## Computed values for crystals of space group P-3m1: density, formation energy and mean nearest-neighbour distance

The table lists the density, formation energy and mean nearest-neighbour distance of 9 crystals of space group P-3m1. All values were calculated with PBE in the unnamed code. The volumes from PBE are usually slightly too large compared with measured values. This makes the densities slightly too low.

```
crystal	density (g/cm³)	formation energy (eV/atom)	mean nearest-neighbour distance (Å)
HfCdCu2O4	6.9	-1.34	1.91
ScInO3	5.7	-2.39	2.14
NbSn2O6	7.0	-1.72	2.16
Sr3Zr2NbO9	5.3	-3.08	2.22
Hf5TiN6	12.4	-1.65	2.25
AlIr3	17.5	-0.31	2.64
PtSb2	9.7	-0.32	2.70
CuAu5Sn6	10.6	-0.17	2.80
CaLa3Sn2	6.0	-0.59	3.34
```

On the whole, the density is higher in crystals whose formation energy is higher. The trend is not without exceptions. PtSb2 is an exception. Its formation energy is higher than that of Hf5TiN6 (-0.32 eV/atom against -1.65 eV/atom). Yet its density, 9.7 g/cm³, is lower than that of Hf5TiN6, 12.4 g/cm³. The density ranges from 5.3 g/cm³ for Sr3Zr2NbO9 to 17.5 g/cm³ for AlIr3. If only the 4 crystals that contain oxygen are taken, the mean density is 6.2 g/cm³. For the others, the mean is 11.2 g/cm³.